Table of surface energy and mean nearest-neighbour distance for films with (0001) faces

Calculations with PET-MAD-S 1.6 in UPET 0.3.1 gave the surface energy and mean nearest-neighbour distance listed here for 10 films with (0001) faces.

| crystal | crystal structure | film | surface energy (J/m²) | mean nearest-neighbour distance (Å) |
|---|---|---|---|---|
| Ag(0001) | hcp | 9.4 Å | 0.9 | 2.901 |
| Ag3Au2(0001) | R-3m | 11.8 Å | 1.0 | 2.915 |
| ThCd3(0001) | P6_3/mmc | 4.9 Å | 1.0 | 3.035 |
| Lu(0001) | hcp | 8.0 Å | 1.3 | 3.355 |
| Pd(0001) | P6_3/mmc | 4.5 Å | 1.6 | 2.758 |
| Ti3Sn(0001) | P6_3/mmc | 9.4 Å | 1.7 | 2.817 |
| Ti4Al3(0001) | P6_3/m | 11.2 Å | 1.8 | 2.726 |
| WSi2(0001) | P6_222 | 11.0 Å | 1.8 | 2.518 |
| Ti(0001) | hcp | 18.3 Å | 2.2 | 2.817 |
| Si3N4(0001) | P6_3/m | 5.8 Å | 2.9 | 1.654 |

Of all entries, Si3N4(0001) has the highest surface energy (2.9 J/m²) and Ag(0001) the lowest (0.9 J/m²). Across the table, the surface energy tends to be lower in crystals whose mean nearest-neighbour distance is larger. Lu(0001) departs from this pattern relative to Ag(0001). Its mean nearest-neighbour distance is larger, 3.355 Å against 2.901 Å, while its surface energy is higher, 1.3 J/m² against 0.9 J/m².